**Calculated values for crystals that contain nitrogen, mean nearest-neighbour distance and net spin moment per atom**

Using PBEsol in GPAW 26.7.0, we computed the mean nearest-neighbour distance and net spin moment per atom of 12 crystals that contain nitrogen. The table summarizes what came out.

```
crystal,mean nearest-neighbour distance (Å),net moment per atom (μB)
Fe3N (P6_322),1.89,1.45
Mn2FeC6N6 (P-31m),1.37,0.67
NbCrN2 (P4/mmm),2.11,0.56
Mn3AlN (Pm-3m),2.02,0.55
CrMoN2 (P4/mmm),2.09,0.47
HfTiCrN3 (I4mm),2.04,0.35
TiTaCrN3 (P-3m1),2.10,0.33
NbCrSi4N6 (P-3m1),1.96,0.27
ZrVN2 (P4/mmm),2.18,0.20
Ti4NbCrN6 (P-3m1),2.09,0.17
HfVN2F2 (Pm),1.97,0.17
FeN (I4/mmm),2.01,0.00
```

The net spin moment per atom and the mean nearest-neighbour distance of these crystals do not follow each other in any clear way. Averaged over the 3 crystals that contain iron, the net spin moment per atom is 0.71 μB, compared with 0.34 μB for the remaining crystals.